### Calculated values of net spin moment per atom and mean nearest-neighbour distance across films that contain iron

Using PBEsol as implemented in Quantum ESPRESSO 7.5, we computed the net spin moment per atom and mean nearest-neighbour distance of 15 films that contain iron. The table below summarizes these values.

| crystal | crystal structure | film | net moment per atom (μB) | mean nearest-neighbour distance (Å) |
|---|---|---|---|---|
| FeCo2Ru(010) | – | 8 Å, Ru at the surface | 1.8 | 2.3999 |
| Be2Fe(10-10) | P6_3/mmc | 10.8 Å | 0.6 | 2.1421 |
| FeNi3(100) | I4/mmm | 7.0 Å | 1.2 | 2.4112 |
| AlFeCo2(110) | – | 8 Å, Fe at the surface | 1.2 | 2.4012 |
| AlFe(110) | CsCl type | 10.1 Å | 0.6 | 2.4468 |
| FeCo(010) | – | 8 Å, Fe at the surface | 2.2 | 2.3785 |
| FePd(11-20) | R-3m | 4.0 Å | 1.7 | 2.5014 |
| Fe3Ni2(10-11) | R-3m | 9.9 Å | 1.9 | 2.3632 |
| Fe3Sn(0001) | P6_3/mmc | 4.3 Å | 1.9 | 2.4555 |
| CrFe2(001) | Fmmm | 11.8 Å | 1.3 | 2.3927 |
| MnFeCo2(010) | – | 8 Å, Mn at the surface | 2.3 | 2.3736 |
| FeCo2(001) | I4/mmm | 15.9 Å | 2.0 | 2.4410 |
| FeCoB(110) | Fmmm | 7.1 Å | 1.1 | 2.0230 |
| FeCoP(001) | Pnma | 9.7 Å | 0.7 | 2.1672 |
| SrFe2O3(100) | Cmmm | 3.8 Å | 1.3 | 1.9882 |

Sorting the crystals by net spin moment per atom brings no visible order to their mean nearest-neighbour distance.